The table lists formation energy, longitudinal speed of sound, shear modulus and Debye temperature for 15 crystals that contain cadmium, calculated with PBEsol in VASP.

\begin{tabular}{lrrrrr}
\hline
crystal & structure & formation energy (eV/atom) & longitudinal speed of sound (km/s) & shear modulus (GPa) & elastic Debye temperature (K) \\
\hline
ZnCd5Te4Se2 & P3m1 & -0.42 & 3.4 & 15.19 & 172.8 \\
ZnCdTeSe & Pmm2 & -0.47 & 3.7 & 18.97 & 200.7 \\
CdSn3S4 & Pm-3m & -0.46 & 4.3 & 28.26 & 267.5 \\
Mg3CdO4 & P3m1 & -2.26 & 6.4 & 35.83 & 427.2 \\
CdPbO3 & R-3 & -1.03 & 4.5 & 38.16 & 291.1 \\
Cd2SiGeO6 & R3 & -1.83 & 6.3 & 60.84 & 464.4 \\
Na2SrCdSb2 & Pmc2\_1 & -0.61 & 3.3 & 15.13 & 194.4 \\
CdNiSn2 & P-3m1 & -0.16 & 4.0 & 36.70 & 256.3 \\
Cd4P6ICl & C2 & -0.32 & 4.2 & 25.70 & 269.3 \\
ZnCd2Se3 & P3m1 & -0.57 & 3.8 & 18.13 & 203.5 \\
In2CdS4 & I-4 & -0.59 & 3.4 & 16.09 & 215.6 \\
Zn2CdS3 & I-4m2 & -0.74 & 4.9 & 26.85 & 296.6 \\
Lu2CdS4 & spinel & -1.70 & 4.2 & 24.51 & 236.9 \\
CdHg2Te3 & I-4m2 & -0.22 & 2.9 & 13.87 & 142.8 \\
Ga3InCd2O8 & R-3m & -1.68 & 5.9 & 53.99 & 415.6 \\
\hline
\end{tabular}

The formation energy and the longitudinal speed of sound largely run against each other: a higher formation energy usually comes with a lower longitudinal speed of sound. Cd4P6ICl departs from this. Its formation energy is higher than that of Na2SrCdSb2 (-0.32 eV/atom against -0.61 eV/atom), yet its longitudinal speed of sound is higher (4.2 km/s against 3.3 km/s). A further deviation concerns CdNiSn2 and In2CdS4. Although CdNiSn2 has the higher formation energy (-0.16 eV/atom, compared with -0.59 eV/atom for In2CdS4), its longitudinal speed of sound is higher, at 4.0 km/s compared with 3.4 km/s for In2CdS4. CdNiSn2 has the highest formation energy in the table, -0.16 eV/atom. The lowest formation energy, -2.26 eV/atom, belongs to Mg3CdO4. Similar formation energy does not mean similar longitudinal speed of sound: Lu2CdS4 and Ga3InCd2O8 have -1.70 eV/atom and -1.68 eV/atom, but 4.2 km/s and 5.9 km/s.